For 13 crystals that contain gold, the table gives the Fermi velocity and density of states near the Fermi level that PBEsol calculations in VASP yield.

```
crystal	structure	mean Fermi velocity (×10⁵ m/s)	DOS within 0.2 eV of the Fermi level (states/eV per atom)
Ni2AuPd	I-4m2	2.251	1.566
VAuGeC	R3m	2.804	0.756
InCoAu2	P3m1	2.816	0.877
CoAu	R-3m	3.089	1.268
ThAu	Cmcm	3.294	1.066
AuMo	CsCl type	3.477	1.571
AuCl	rock salt	3.847	0.333
AuSbTe2	P3m1	4.467	0.339
MnAu3	Cu3Au type	5.408	0.589
ScInAu2	Heusler	7.265	0.445
AuBiTeSe	R3m	7.713	0.324
AuPd2Bi	Heusler	7.797	0.370
AuSn2	I4/mmm	9.741	0.345
```

The density of states near the Fermi level ranges from 0.324 states/eV per atom for AuBiTeSe to 1.571 states/eV per atom for AuMo. Crystals with a higher Fermi velocity mostly have a lower density of states near the Fermi level. AuMo runs against this tendency: its Fermi velocity is higher than that of VAuGeC (3.477 ×10⁵ m/s against 2.804 ×10⁵ m/s), yet its density of states near the Fermi level is higher (1.571 states/eV per atom against 0.756 states/eV per atom).